## Crystals of space group P-42_1m that contain oxygen: lattice parameter c, mean nearest-neighbour distance and band gap

Calculated values of lattice parameter c, mean nearest-neighbour distance and band gap for 7 crystals of space group P-42_1m that contain oxygen follow. Method: PBE. Program: SIESTA.

| crystal | c (Å) | mean nearest-neighbour distance (Å) | band gap (eV) |
|---|---|---|---|
| WMoO4 | 5.557 | 1.9950 | 0.000 |
| TaWO4 | 5.712 | 2.0097 | 0.000 |
| HfGeO4 | 6.242 | 1.9722 | 1.911 |
| HfSnO4 | 6.563 | 2.1010 | 1.965 |
| La2Si3N4O3 | 5.174 | 1.8378 | 2.845 |
| HfSiO4 | 6.026 | 1.8545 | 3.030 |
| ZrHfO4 | 6.515 | 2.1023 | 3.620 |

A larger lattice parameter c mostly goes with a larger mean nearest-neighbour distance in this table. One case against the trend: for HfGeO4 the lattice parameter c is 6.242 Å and the mean nearest-neighbour distance is 1.9722 Å, for TaWO4 the lattice parameter c is 5.712 Å and the mean nearest-neighbour distance is 2.0097 Å. The larger lattice parameter c here comes with the smaller mean nearest-neighbour distance. Along HfSiO4 1.8545 Å, HfGeO4 1.9722 Å, HfSnO4 2.1010 Å, one element moves down its group and the mean nearest-neighbour distance grows each time.